**Computed density, band gap and mean nearest-neighbour distance across crystals that contain oxygen**

Here we compare density, band gap and mean nearest-neighbour distance for 10 crystals that contain oxygen. The values come from calculations with PBEsol, run in VASP 6.6.1. One column is different. The mean atomic mass comes from the formula, not from the calculations.

```
crystal              density (g/cm³)  band gap (eV)  mean atomic mass (u)  mean nearest-neighbour distance (Å)
InCd2SbO2 (I4/mmm)              7.41           0.00                 82.23                               2.3803
SrLa2Hf3O9 (P-3m1)              8.41           0.00                 69.66                               2.1886
GdScO3 (Pnma)                   6.73           3.28                 50.04                               2.1188
CaTa2Bi2O9 (I4/mmm)             8.66           2.08                 68.85                               2.0964
CoO (rock salt)                 6.92           0.00                 37.47                               2.0793
Li3AlGaInO6 (Cm)                4.87           3.34                 27.36                               1.9974
Mg2Sc3AlO8 (R-3m)               3.55           4.19                 24.18                               1.9883
La2TaNbO8 (C2)                  6.96           3.67                 56.64                               1.9822
IrWMoO9 (P4mm)                  6.30           0.00                 51.33                               1.8871
NbWMoO9 (P4mm)                  5.03           0.00                 43.06                               1.8594
```

- Density spans from 3.55 g/cm³ for Mg2Sc3AlO8 to 8.66 g/cm³ for CaTa2Bi2O9. So CaTa2Bi2O9 has the highest density and Mg2Sc3AlO8 the lowest density.
- Mean atomic mass and density tend to move together. Where the mean atomic mass is higher, the density is mostly higher.
- One exception is InCd2SbO2 compared with CaTa2Bi2O9. The mean atomic mass of InCd2SbO2 is higher (82.23 u against 68.85 u). Its density, 7.41 g/cm³, is still lower than the 8.66 g/cm³ of CaTa2Bi2O9.
- The volume per atom of InCd2SbO2 is 18.425 Å³. For CaTa2Bi2O9 it is 13.195 Å³. This difference is the reason InCd2SbO2 is less dense, even with its heavier atoms. Density is mean atomic mass divided by volume per atom.